Calculated density of states near the Fermi level and Fermi velocity of crystals with the Heusler structure

The table below lists the density of states near the Fermi level and Fermi velocity of 11 crystals with the Heusler structure, calculated with vdW-DF-cx in VASP. The mean atomic mass is determined by the formula of each crystal and is therefore independent of the calculations.

| crystal | DOS within 0.2 eV of the Fermi level (states/eV per atom) | mean atomic mass (u) | mean Fermi velocity (×10⁵ m/s) |
|---|---|---|---|
| CrCo2Si | 0.6 | 49 | 1.79 |
| AlGaNi2 | 0.4 | 54 | 7.30 |
| Co2MoSi | 1.7 | 60 | 1.77 |
| Co2WSi | 1.4 | 82 | 2.03 |
| LiZn2Au | 0.3 | 84 | 12.64 |
| ScZn2Au | 0.3 | 93 | 6.56 |
| Lu2MgAl | 0.5 | 100 | 4.33 |
| Zn2AgAu | 0.2 | 109 | 14.27 |
| Lu2MgGa | 0.6 | 111 | 3.90 |
| Lu2MgIn | 0.7 | 122 | 3.62 |
| Lu2MgTa | 2.0 | 139 | 1.89 |

- On the whole, a higher Fermi velocity is accompanied by a lower density of states near the Fermi level.
- Co2WSi and CrCo2Si go against this tendency. Co2WSi has the higher Fermi velocity of the two (2.03 ×10⁵ m/s against 1.79 ×10⁵ m/s). Yet its density of states near the Fermi level is higher: 1.4 states/eV per atom against 0.6 states/eV per atom.
- The density of states near the Fermi level ranges from 0.2 states/eV per atom for Zn2AgAu to 2.0 states/eV per atom for Lu2MgTa.
- Along the series Lu2MgAl 0.5 states/eV per atom, Lu2MgGa 0.6 states/eV per atom, Lu2MgIn 0.7 states/eV per atom, in which one element moves down a group of the periodic table, the density of states near the Fermi level rises at each step.
- Taking separately the 3 crystals that contain zinc, one finds a mean density of states near the Fermi level of 0.3 states/eV per atom for them and of 1.0 states/eV per atom for the rest.